Calculated values of the ionisation energy and band gap are reported for 12 single layers that contain sulfur. VASP was used throughout, with PBEsol as the method. The crystal structures had been relaxed beforehand with PBE.

```
crystal        ionisation energy (eV)  band gap (eV)
Si4SeS7                         6.419          3.119
Ga2In4Se3S3                     6.053          1.449
Si2Se3S                         6.045          2.763
Ga6Te2SeS3                      5.711          1.624
Ga3TeSeS                        5.697          1.609
Ga6Te2Se3S                      5.660          1.550
As4Se5S                         5.586          1.800
Zr2Hf2TeSe3S4                   5.534          0.296
Hf3TeSe2S3                      5.438          0.497
GeS                             5.007          1.574
Ge2SeS                          4.729          1.244
PbSnS2                          4.400          1.207
```

The lowest ionisation energy is obtained for PbSnS2, with 4.400 eV, and the highest for Si4SeS7, with 6.419 eV. A tendency for the ionisation energy to be higher in crystals whose band gap is larger can be seen in the table. This tendency does not hold for As4Se5S and Ga2In4Se3S3. Although As4Se5S has the larger band gap of the two (1.800 eV against 1.449 eV), its ionisation energy, 5.586 eV, is lower than that of Ga2In4Se3S3, 6.053 eV.